## Longitudinal speed of sound, maximum zone-centre phonon frequency without LO shift, lattice parameter a and elastic constant C13, crystals of space group P-4m2

16 crystals of space group P-4m2. Columns: longitudinal speed of sound, maximum zone-centre phonon frequency without LO shift, lattice parameter a and elastic constant C13. Values calculated with EAM, run in LAMMPS 22 Jul 2025.

\begin{tabular}{lrrrr}
\hline
crystal & longitudinal speed of sound (km/s) & max. phonon at Γ, no LO shift (cm⁻¹) & a (Å) & C13 (GPa) \\
\hline
Fe2Ni3Au3 & 3.70 & 223.84 & 3.7592 & 124 \\
Fe2Ni3Pt3 & 4.23 & 261.38 & 3.6592 & 177 \\
Fe2Co3Pt3 & 4.33 & 259.06 & 3.6841 & 185 \\
FeCo3Pt4 & 4.34 & 257.81 & 3.7827 & 201 \\
TiFeNi3Pt3 & 4.36 & 274.91 & 3.8264 & 180 \\
Fe3Co2Pt7 & 4.39 & 227.11 & 3.7561 & 214 \\
Co3Ni3Pt2 & 4.61 & 282.61 & 3.5985 & 179 \\
Fe3Pd3Pt2 & 4.65 & 233.54 & 3.7886 & 193 \\
Co3Pd3PtW & 4.66 & 243.27 & 3.7767 & 208 \\
Fe2Co3Cu3 & 4.76 & 292.96 & 3.5995 & 116 \\
TaW7 & 4.85 & 273.55 & 5.1356 & 143 \\
FeCo2Ni4Pt & 4.90 & 306.92 & 3.5829 & 164 \\
FeCo3Ni3Pd & 5.10 & 298.90 & 3.6115 & 143 \\
FeCo2Ni4Pd & 5.14 & 299.91 & 3.6089 & 143 \\
Fe2Co3Ni3 & 5.28 & 310.37 & 3.5486 & 143 \\
Co2Ni3Cu3 & 5.34 & 306.24 & 3.5635 & 132 \\
\hline
\end{tabular}

Where the longitudinal speed of sound is higher, the maximum zone-centre phonon frequency without LO shift is mostly higher too. Fe3Co2Pt7 and Fe2Ni3Pt3 go against the trend. Longitudinal speed of sound: 4.39 km/s and 4.23 km/s. Maximum zone-centre phonon frequency without LO shift: 227.11 cm⁻¹ and 261.38 cm⁻¹, so the maximum zone-centre phonon frequency without LO shift of Fe3Co2Pt7 is lower. Co3Pd3PtW against TiFeNi3Pt3 is a further case. The longitudinal speed of sound of Co3Pd3PtW is higher (4.66 km/s against 4.36 km/s), while its maximum zone-centre phonon frequency without LO shift, at 243.27 cm⁻¹, is lower than the 274.91 cm⁻¹ found for TiFeNi3Pt3.